### Calculated formation energy, density and mean nearest-neighbour distance of crystals that contain iron

We report calculated formation energy, density and mean nearest-neighbour distance for 10 crystals that contain iron. Calculations used PET-OMat-S in UPET 0.3.1.

| crystal | formation energy (eV/atom) | density (g/cm³) | mean nearest-neighbour distance (Å) |
|---|---|---|---|
| Fe6RuGe (P4/mmm) | 0.02 | 8.8 | 2.4984 |
| Fe3Ni5 (P2/m) | -0.02 | 9.2 | 2.4407 |
| Fe3Co2Ni3 (P-4m2) | -0.03 | 8.6 | 2.4756 |
| Fe3Te4 (C2/m) | -0.03 | 8.1 | 2.5572 |
| FePt (CsCl type) | -0.06 | 14.7 | 2.6420 |
| TlFe3Te3 (P6_3/m) | -0.14 | 7.4 | 2.7318 |
| CrFePt2P2 (P-62m) | -0.27 | 11.0 | 2.3183 |
| Lu2FeCoC2 (Pmmm) | -0.35 | 9.4 | 2.0175 |
| Zr2FeNi3 (R-3m) | -0.36 | 8.1 | 2.5982 |
| Lu2FeRuSi2 (P-4m2) | -0.71 | 8.8 | 2.5513 |

Formation energy and mean nearest-neighbour distance show no systematic correlation here. The highest formation energy is found for Fe6RuGe, the lowest formation energy for Lu2FeRuSi2.